A table of crystals that contain cadmium: densities of states near the Fermi level

Using BLYP in SIESTA, we calculated the densities of states near the Fermi level of 7 crystals that contain cadmium, and the results are collected in the table below. The structures used here come from an earlier relaxation with PBEsol, a different method from the one used for the values. Mean atomic masses come straight from the formulae rather than from the calculations.

```
crystal       structure  DOS within 0.2 eV of the Fermi level (states/eV per atom)  mean atomic mass (u)
Ca2CdNiO6        P4/mmm                                                       0.65                 34.73
Cd2Co3Ni3N2        Pmmm                                                       0.83                 60.57
Cd2Co3Ni3N2        P4mm                                                       0.64                 60.57
Cd2Co3Ni3N2       P-4m2                                                       0.85                 60.57
Cd3PbS4            Cmmm                                                       0.09                 84.08
Cd3SnS4            Cmmm                                                       0.14                 73.02
NbCd3        Cu3Au type                                                       0.43                107.53
```

A higher density of states near the Fermi level tends to go with a lower mean atomic mass in this table. The comparison of Cd2Co3Ni3N2 (P-4m2) with Ca2CdNiO6 goes against the trend. With 0.85 states/eV per atom to 0.65 states/eV per atom, Cd2Co3Ni3N2 (P-4m2) has the higher density of states near the Fermi level, but with 60.57 u to 34.73 u, its mean atomic mass is the higher of the two.